Elastic constant C11 and elastic constant C33 computed for crystals of three elements

Here are 16 crystals of three elements. For each I give the elastic constant C11 and elastic constant C33 as I calculated them at the SevenNet-l3i5 level with SevenNet 0.13.0.

\begin{tabular}{lrr}
\hline
crystal & C11 (GPa) & C33 (GPa) \\
\hline
Zr2TeS3 (R-3m) & 55.6 & 78 \\
ZrSnSe4 (P-4m2) & 59.8 & 72 \\
TlCu3O2 (R-3m) & 65.6 & 75 \\
GeSeS (P4/mbm) & 90.4 & 88 \\
GaCuS2 (P3m1) & 104.4 & 140 \\
Sc2BN3 (P-3m1) & 149.3 & 366 \\
Zr5AgSn3 (P6\_3/mcm) & 171.9 & 176 \\
TiGaCu6 (P4/mmm) & 174.9 & 160 \\
Cu6PdSn (P4/mmm) & 179.3 & 149 \\
ZrNiP (P-62m) & 216.9 & 256 \\
Hf2VRe3 (P6\_3/mmc) & 260.2 & 258 \\
Hf5SiN8 (R-3m) & 324.3 & 302 \\
TaMoN2 (P-3m1) & 380.6 & 469 \\
VCoB2 (I-4m2) & 399.4 & 458 \\
Nb4VN5 (I4/m) & 452.5 & 516 \\
NbMoB4 (P6/mmm) & 454.6 & 410 \\
\hline
\end{tabular}

I see a general trend: a higher elastic constant C11 usually comes with a higher elastic constant C33. I'd point out Cu6PdSn and Sc2BN3 as a counterexample. Cu6PdSn has an elastic constant C11 of 179.3 GPa and Sc2BN3 one of 149.3 GPa, while their elastic constants C33 are 149 GPa and 366 GPa, so the elastic constant C33 of Cu6PdSn is lower. I see this again for NbMoB4 against TaMoN2. The values of 454.6 GPa and 380.6 GPa make NbMoB4 the one with the higher elastic constant C11, whereas its elastic constant C33, at 410 GPa, is lower than the value for TaMoN2, 469 GPa. Of all the crystals here, NbMoB4 has the highest elastic constant C11, 454.6 GPa, and Zr2TeS3 the lowest elastic constant C11, 55.6 GPa. Among the 3 crystals that contain vanadium, the mean elastic constant C11 is 370.7 GPa, compared with 186.7 GPa for the remaining ones.